### Minimum direct gap, density and mean nearest-neighbour distance of selected crystals that contain chlorine

Below are 8 crystals that contain chlorine with their minimum direct gap, density and mean nearest-neighbour distance. The values come from rev-vdW-DF2 calculations in Quantum ESPRESSO.

```
crystal      structure  minimum direct gap (eV)  density (g/cm³)  mean nearest-neighbour distance (Å)
LiCl       zinc blende                    5.890              1.7                                2.370
AgCl              Cmcm                    1.871              5.9                                2.732
ClF3            Cmc2_1                    2.657              2.5                                1.720
HCl             Cmc2_1                    5.605              1.6                                1.326
PCl3              P6_3                    3.853              2.0                                2.089
Tl2NCl          Pmn2_1                    0.704              7.9                                2.563
PbCl2        CdI2 type                    2.927              5.0                                2.922
AgPb4ClO4         P4/n                    2.496              8.0                                2.294
```

The density tends to fall as the minimum direct gap rises. Compare LiCl with HCl: the minimum direct gap is 5.890 eV and 5.605 eV respectively, so LiCl has the larger minimum direct gap, yet its density is higher (1.7 g/cm³ against 1.6 g/cm³). The highest density belongs to AgPb4ClO4 (8.0 g/cm³) and the lowest to HCl (1.6 g/cm³).